Calculations with PBE in Quantum ESPRESSO give the effective electron mass and mean nearest-neighbour distance for each of the 11 crystals of space group R3m in the table.

| crystal | electron mass (mₑ) | mean nearest-neighbour distance (Å) |
|---|---|---|
| KNO3 | 2.580 | 1.58 |
| Na2ZrAlBO6 | 0.492 | 1.78 |
| K2ZrAlBO6 | 0.516 | 1.83 |
| TiSiC2 | 0.813 | 1.94 |
| MgZn4O5 | 0.179 | 2.00 |
| AlInCdO4 | 0.212 | 2.02 |
| KLiTa2O6 | 0.636 | 2.02 |
| KIO3 | 0.456 | 2.06 |
| Be2Cd3S5 | 0.201 | 2.29 |
| Cu3TeS3Cl | 0.364 | 2.33 |
| AlGaSbP | 0.136 | 2.47 |

There is a general trend in the table. When the mean nearest-neighbour distance is larger, the effective electron mass is in most cases smaller. Compare KIO3 with MgZn4O5: the mean nearest-neighbour distance is larger for KIO3 (2.06 Å) than for MgZn4O5 (2.00 Å), while the effective electron mass of KIO3 (0.456 mₑ) is larger than that of MgZn4O5 (0.179 mₑ). This is an exception to the tendency. With 2.47 Å, the mean nearest-neighbour distance of AlGaSbP is the largest in the table. The mean nearest-neighbour distance of KNO3, 1.58 Å, is the smallest.